Current results on minimum direct gap and effective electron mass for crystals that contain arsenic

In this round I calculated minimum direct gap and effective electron mass for 13 crystals that contain arsenic using GPAW 26.7.0 with PBE+D3(BJ), and I list the values here. I did not relax the structures in this step. They come from an earlier relaxation with PBE. Mean atomic masses follow from the formulas alone. They are not output of the calculations. Whether all of these crystals can actually be made is not shown by calculations like these, and some of them exist only on paper.

| crystal | minimum direct gap (eV) | electron mass (mₑ) | mean atomic mass (u) |
|---|---|---|---|
| Ga3In3As2P4 (Cm) | 0.31 | 0.03 | 68.95 |
| AlIn2As2P (Cm) | 0.46 | 0.04 | 72.91 |
| Ba4MgZnAs4 (I222) | 0.72 | 0.37 | 93.87 |
| AlGa7As5P3 (Cm) | 0.80 | 0.06 | 61.41 |
| Al5Sb2As2P (Cm) | 0.92 | 0.36 | 55.92 |
| Al2InAsP2 (P3m1) | 0.94 | 0.36 | 50.94 |
| AlGa5As3P3 (Pm) | 1.00 | 0.07 | 57.77 |
| Al2Ga4As3P3 (Cm) | 1.02 | 0.10 | 54.21 |
| AlCuAsBr (I2_12_12_1) | 1.14 | 0.17 | 61.34 |
| Al6SbAs3P2 (Cm) | 1.33 | 0.18 | 47.53 |
| AlGa3AsP3 (Cm) | 1.35 | 0.12 | 50.50 |
| Al2B3As5 (C2) | 1.62 | 0.36 | 46.10 |
| Al2AsP (R3m) | 2.10 | 0.33 | 39.96 |

I see a general tendency for a larger minimum direct gap to go with a lower mean atomic mass. The trend fails for AlCuAsBr and Al2InAsP2. AlCuAsBr leads in minimum direct gap, 1.14 eV to 0.94 eV, and yet its mean atomic mass of 61.34 u is higher than the 50.94 u of Al2InAsP2. I also found Ba4MgZnAs4 and Ga3In3As2P4 to go against the trend. The minimum direct gap of Ba4MgZnAs4 is larger, at 0.72 eV compared with 0.31 eV for Ga3In3As2P4, but its mean atomic mass is higher, at 93.87 u against 68.95 u. Of the crystals in the table, Al2AsP has the largest minimum direct gap (2.10 eV) and Ga3In3As2P4 the smallest minimum direct gap (0.31 eV). I split the table: the mean minimum direct gap is 0.57 eV for the 3 crystals that contain indium and 1.20 eV for the remaining ones.